Crystals of space group Pm-3m: volume per atom and density

For 6 crystals of space group Pm-3m, the volume per atom and density listed here come from calculations with revPBE+D3(BJ), carried out in VASP 6.6.1. Unlike the other columns, the mean atomic mass needs no calculation of this kind, since it comes straight from the formula.

```
crystal,volume per atom (Å³),mean atomic mass (u),density (g/cm³)
BaCa3O,29.340,54.7,3.096
Ca3PbO,22.079,68.7,5.166
Ca3SnO,21.731,51.0,3.896
Ca3GeO,20.296,41.8,3.418
Sr3CdF8,16.040,43.9,4.549
Zn3CdF8,11.626,38.4,5.481
```

The largest volume per atom in the table belongs to BaCa3O, at 29.340 Å³, while Zn3CdF8 sits at the other end with 11.626 Å³. As a rule, crystals with a higher mean atomic mass here also have a larger volume per atom, though the pattern is not without exceptions. Ca3PbO and BaCa3O go against the tendency: Ca3PbO has the higher mean atomic mass of the two (68.7 u against 54.7 u), while its volume per atom is smaller (22.079 Å³ against 29.340 Å³). Going down the group for one element while the rest stays fixed pushes the volume per atom upwards without interruption: Ca3GeO 20.296 Å³, Ca3SnO 21.731 Å³, Ca3PbO 22.079 Å³.